Crystals of space group P-4, calculated lattice parameter c, mean nearest-neighbour distance and band gap

VASP calculations with LDA provided the lattice parameter c, mean nearest-neighbour distance and band gap of the 8 crystals of space group P-4 in the table.

```
crystal          c (Å)  mean nearest-neighbour distance (Å)  band gap (eV)
Ba2Ca2HfTi3O12   7.944                                2.075          1.994
Zn4Si3GeP8      10.459                                2.271          1.149
Ti3Si5C8         8.860                                1.906          0.946
Zn4Si3GeAs8     10.928                                2.377          0.709
Hf3Si5C8         8.997                                1.939          0.388
Zr3Si5C8         8.945                                1.942          0.281
Zn4Si3GeSb8     11.884                                2.586          0.152
Ta3Si5C8         8.889                                1.920          0.000
```

A larger lattice parameter c tends to accompany a larger mean nearest-neighbour distance, though not in every case. Although Hf3Si5C8 has a larger lattice parameter c than Ba2Ca2HfTi3O12 (8.997 Å and 7.944 Å), its mean nearest-neighbour distance of 1.939 Å is smaller than the 2.075 Å of Ba2Ca2HfTi3O12.